For 14 crystals of three elements, the elastic constant C11, Debye temperature and bulk modulus were calculated with PET-OMAD-S, using UPET 0.3.1, and the results are collected in the table.

```
crystal,structure,C11 (GPa),elastic Debye temperature (K),bulk modulus (GPa)
CdSnSb2,I-42d,64.2,196,45
ZnSn4Te5,I4/mmm,70.0,191,45
BaAlGa,P-6m2,73.0,239,35
In3SbS3,R3c,79.8,221,45
Ge4TeSe3,R3m,84.8,231,38
BaGa3Pt,I4mm,99.8,214,67
Zn3TeS2,I-4m2,116.9,287,65
YInCu2,Heusler,128.1,278,90
Sc5GaP6,P4/mmm,172.2,451,95
HfPdSn,half-Heusler,194.1,267,136
SrCuO2,P4/mmm,258.6,471,119
NbGaC2,P6_3mc,266.0,443,160
AlGaRu2,Heusler,295.0,444,207
Zr5MoN6,P-6m2,421.8,602,245
```

In the elastic constant C11 column, the top value is found for Zr5MoN6 and the bottom value for CdSnSb2, 421.8 GPa and 64.2 GPa respectively. In most pairs of crystals, the one with the higher bulk modulus also has the higher elastic constant C11.

CdSnSb2 and BaAlGa go against this tendency: CdSnSb2 has the higher bulk modulus (45 GPa against 35 GPa), yet its elastic constant C11 is lower, 64.2 GPa against 73.0 GPa. A mean elastic constant C11 of 90.6 GPa is found for the 3 crystals that contain tellurium, compared with 186.6 GPa for all others.